**Band gap, density and volume per atom of crystals of space group I-4m2**

For 10 crystals of space group I-4m2, the following table gives the band gap, density and volume per atom as calculated with PBE in Quantum ESPRESSO 7.5. We did not calculate the mean atomic mass. It is simply worked out from the chemical formula.

```
crystal    band gap (eV)  mean atomic mass (u)  density (g/cm³)  volume per atom (Å³)
CO2                  7.6                 14.67             2.97                 8.213
AlIn2P3              1.1                 58.26             3.97                24.360
Si2Ge                0.6                 42.93             3.33                21.402
Si2Sn                0.3                 58.29             3.84                25.191
In5AsP4              0.2                 77.29             4.75                27.006
HfWO4                0.0                 71.05             9.24                12.771
Fe2CoNi              0.0                 57.33             8.32                11.438
MnFePt2              0.0                125.24            14.46                14.383
In3As2N              0.0                 84.72             5.79                24.312
GaGeSbTe4            0.0                110.64             5.99                30.695
```

A larger band gap mostly goes with a lower density in this table, although the trend is not strict. AlIn2P3 goes against this: its band gap is larger than that of Si2Ge (1.1 eV against 0.6 eV), yet its density is higher (3.97 g/cm³ against 3.33 g/cm³).

PBE usually gives volumes slightly larger than measured, and so densities slightly too low.